## Calculated effective hole mass, effective electron mass and band gap of crystals that contain sulfur

The following values of effective hole mass, effective electron mass and band gap for 10 crystals that contain sulfur are calculated, not measured. The calculations used LDA (VWN) as implemented in FLEUR MaX-R8.1. These calculations start from structures that had already been relaxed with rVV10. The mean atomic mass column is derived from the formula, not from the calculations.

```
crystal              mean atomic mass (u)  hole mass (mₑ)  electron mass (mₑ)  band gap (eV)
PbAs2Te2S2 (R-3m)                    96.6           0.214                0.09           0.32
InGeSb3S7 (P3m1)                     64.8           0.852                0.22           0.48
GeBiSb3S7 (P3m1)                     72.6           0.393                0.20           0.36
Sc2Ge2Se3S2 (P-3m1)                  59.6           0.714                0.28           0.77
Sc2Ge2Se2S3 (P3m1)                   54.4           0.765                0.28           0.87
WS2 (P6_3/mmc)                       82.7           0.682                0.56           0.93
Sc2Ge2S5 (P-3m1)                     43.9           0.631                0.35           0.95
GeSnS2 (Pmn2_1)                      63.9           0.362                0.35           0.81
Mo2SeS3 (P3m1)                       61.2           0.838                0.66           0.66
Sc2Ge2SeS4 (P3m1)                    49.2           0.727                0.32           0.87
```

- The effective electron mass ranges from 0.09 mₑ for PbAs2Te2S2 to 0.66 mₑ for Mo2SeS3.
- Crystals with a larger effective electron mass generally have a larger band gap as well, though not without exception.
- Mo2SeS3 and Sc2Ge2Se2S3 run against this trend. The effective electron mass of Mo2SeS3 is larger (0.66 mₑ versus 0.28 mₑ), while its band gap is smaller (0.66 eV versus 0.87 eV).
- Crystals that contain germanium, of which there are 7, have a mean effective electron mass of 0.29 mₑ. The rest average 0.44 mₑ.

Measured band gaps are generally larger than those obtained with LDA (VWN). These calculations say nothing about whether every crystal listed can be made, and some of them exist only on paper.